### Results for point defects in crystals that contain carbon: distance to the site's neighbours and change in volume per atom

Listed below are 7 point defects in crystals that contain carbon together with their distance to the site's neighbours and change in volume per atom, as calculated with PBE+D3 using CP2K 2026.2.

| crystal | crystal structure | defect | mean distance to neighbours (Å) | change in volume (%) |
|---|---|---|---|---|
| Si3Ge4Sn2C | Imm2 | 25% Bi | 2.71 | 8.050 |
| Si3GeC2 | I-4m2 | Bi-doped, cell of 30 atoms | 2.47 | 5.431 |
| Si5SnC6 | Cm | P-doped, cell of 24 atoms | 2.24 | 4.999 |
| Si4Ge3Sn2C3 | P3m1 | Bi-doped, cell of 36 atoms | 2.45 | 1.449 |
| GePb3C2 | P3m1 | 12.5% B | 2.39 | -0.608 |
| SiC | P6_3mc | B-doped, cell of 32 atoms | 1.76 | -1.969 |
| LiC | Immm | 25% Mg, −1.5% biaxial strain in the (100) plane | 2.17 | -2.607 |

- The change in volume per atom ranges from -2.607 % for LiC with 25% Mg to 8.050 % for Si3Ge4Sn2C with 25% Bi.
- The distance to the site's neighbours and the change in volume per atom tend to rise together: where the distance to the site's neighbours is larger, the change in volume per atom is mostly larger too.
- The trend does not hold for Bi-doped Si4Ge3Sn2C3 and P-doped Si5SnC6. Although the distance to the site's neighbours of Bi-doped Si4Ge3Sn2C3 is larger, at 2.45 Å compared with 2.24 Å, its change in volume per atom is smaller: 1.449 % against 4.999 %.
- The mean change in volume per atom is 4.833 % among the 3 crystals that contain tin and 0.062 % among the others.